Values of energy above the bulk and work function are given for 8 sheets that contain selenium. All were calculated with PBE+D3(BJ) in GPAW.

```json
[
  {"crystal": "HfSnSe2S2", "form": "4 layers", "energy above the bulk (J/m²)": 0.4, "work function (eV)": 5.9},
  {"crystal": "GeSeS", "form": "3 layers", "energy above the bulk (J/m²)": 0.4, "work function (eV)": 5.7},
  {"crystal": "Ti2Sn2SeS7", "form": "2 layers", "energy above the bulk (J/m²)": 0.4, "work function (eV)": 6.1},
  {"crystal": "ZrHfTi2Se8", "form": "2 layers", "energy above the bulk (J/m²)": 0.5, "work function (eV)": 5.3},
  {"crystal": "Ta2PdSe5", "form": "2 layers", "energy above the bulk (J/m²)": 0.5, "work function (eV)": 5.0},
  {"crystal": "ScNbSe4", "form": "single layer", "energy above the bulk (J/m²)": 0.5, "work function (eV)": 5.6},
  {"crystal": "HfTaSe4", "form": "4 layers", "energy above the bulk (J/m²)": 0.6, "work function (eV)": 4.8},
  {"crystal": "CoSe", "form": "4 layers", "energy above the bulk (J/m²)": 0.7, "work function (eV)": 4.2}
]
```

Across the table, the work function ranges from 4.2 eV for CoSe to 6.1 eV for Ti2Sn2SeS7. The table shows a tendency for the work function to be smaller in crystals whose energy above the bulk is higher. Splitting the table into the 3 crystals that contain sulfur and the rest gives a mean work function of 5.9 eV for the first group and 5.0 eV for the second.